Films with (111) faces that contain platinum and their surface energy and mean nearest-neighbour distance

Below you'll find 11 films with (111) faces that contain platinum with their surface energy and mean nearest-neighbour distance. These are calculated values. The method was MACE-MPA-0, run in MACE 0.3.16.

```
crystal	crystal structure	film	surface energy (J/m²)	mean nearest-neighbour distance (Å)
K2PtCl6(111)	Fm-3m	5.8 Å	0.071	2.5672
PtS2(111)	Pa-3	10.1 Å	0.197	2.2997
PtSn2(111)	fluorite	3.7 Å	0.518	2.8275
Cu3Pt(111)	Cu3Au type	6.5 Å	1.292	2.6120
AuPt3(111)	Cu3Au type	11.6 Å	1.294	2.8070
ZnPt3(111)	Cu3Au type	6.7 Å	1.427	2.7391
PdPt3(111)	Cu3Au type	9.1 Å	1.616	2.7910
Pt(111)	fcc	16.0 Å	1.669	2.8097
MnPt3(111)	Cu3Au type	11.2 Å	1.686	2.7576
Fe3Pt(111)	Cu3Au type	8.6 Å	1.787	2.5957
Ni3Pt(111)	Cu3Au type	10.6 Å	1.851	2.5478
```

Surface energy and mean nearest-neighbour distance don't seem to be related here in any clear way. PtSn2(111) comes out with the largest mean nearest-neighbour distance, 2.8275 Å. At the other end is PtS2(111), with 2.2997 Å.